Table of mean nearest-neighbour distance and formation energy for crystals that contain silver

The 15 crystals that contain silver in the table come with their mean nearest-neighbour distance and formation energy. These are PET-OMat-S results from UPET. Not every crystal here is known to be makeable. Calculations like these cannot settle that. Some exist only on paper.

| crystal | mean nearest-neighbour distance (Å) | formation energy (eV/atom) |
|---|---|---|
| Ca3Ag3As2P (P-62c) | 2.81 | -0.7718 |
| Ga4Ag2As2SeS3 (C2) | 2.43 | -0.4120 |
| TiAlCoAg (Pmmm) | 2.61 | -0.1283 |
| Sc2Nb2AgAu (Cm) | 2.97 | -0.1210 |
| AgPdSn8 (C222) | 2.84 | -0.1106 |
| AlCuAg (Imm2) | 2.62 | -0.1056 |
| AlAg (P3m1) | 2.78 | -0.0488 |
| Cu4AgPdSn2 (R3m) | 2.70 | -0.0308 |
| Ag3Au (R-3m) | 2.92 | -0.0270 |
| Ti2Nb2Cu5Ag (P4mm) | 2.64 | 0.0384 |
| Ni4AgAuSn2 (R3m) | 2.68 | 0.0588 |
| InNiCuAg (F-43m) | 2.71 | 0.0654 |
| In3Cu3Ag4 (Amm2) | 2.81 | 0.0960 |
| TiAg3 (P6_3/mmc) | 2.89 | 0.1246 |
| In2NiAg (P3m1) | 2.73 | 0.1520 |

The formation energy does not follow the mean nearest-neighbour distance in any obvious way. 3 crystals in the table contain indium. Their mean formation energy is 0.1045 eV/atom, compared with -0.1278 eV/atom for the remaining ones.